## Point defects in crystals that contain nitrogen: calculated outward shift of the neighbours and defect formation energy

The table lists the outward shift of the neighbours and defect formation energy of 8 point defects in crystals that contain nitrogen. All values were calculated with MACE-MPA-0 in MACE 0.3.16.

```
crystal     crystal structure                                                               defect  mean outward shift of neighbours (Å)  defect formation energy (eV)
TaNb2CN2                 Immm                                  Ta-on-Nb antisite, cell of 30 atoms                                 −0.04                          −0.2
WMo3N4                  P-6m2                   N vacancy (next to 3 Mo and 3 W), cell of 31 atoms                                 −0.06                           1.4
TaWN2                    Imm2                                   W-on-Ta antisite, cell of 32 atoms                                 −0.02                           1.8
Hf3CN2                 I4/mmm                   Hf vacancy (next to 1 C and 5 N), cell of 29 atoms                                  0.11                           3.2
GaAl3N4                 Pm-3m                                  Ga-on-Al antisite, cell of 32 atoms                                  0.03                           2.5
Ga3AlN4                  Cmm2  Al vacancy, +1% biaxial strain in the (110) plane, cell of 31 atoms                                  0.26                           8.3
TiNbCN                    R3m                                  Ti-on-Nb antisite, cell of 28 atoms                                 −0.03                          −1.3
ScAl2In3N6               P3m1                            N vacancy (site 2 of 6), cell of 35 atoms                                 −0.09                           1.2
```

In most cases, a larger outward shift of the neighbours goes with a higher defect formation energy. One exception concerns the Ti-on-Nb antisite in TiNbCN and the N vacancy in WMo3N4. Of the two, the Ti-on-Nb antisite in TiNbCN has the larger outward shift of the neighbours, at −0.03 Å compared with −0.06 Å. Its defect formation energy of −1.3 eV is nevertheless lower than the 1.4 eV found for the N vacancy in WMo3N4. The mean defect formation energy is 4.0 eV over the 3 crystals that contain aluminium. Over all other crystals it is 1.0 eV.

All defects considered here carry no charge. Atoms are exchanged with the pure elements in computing their energies.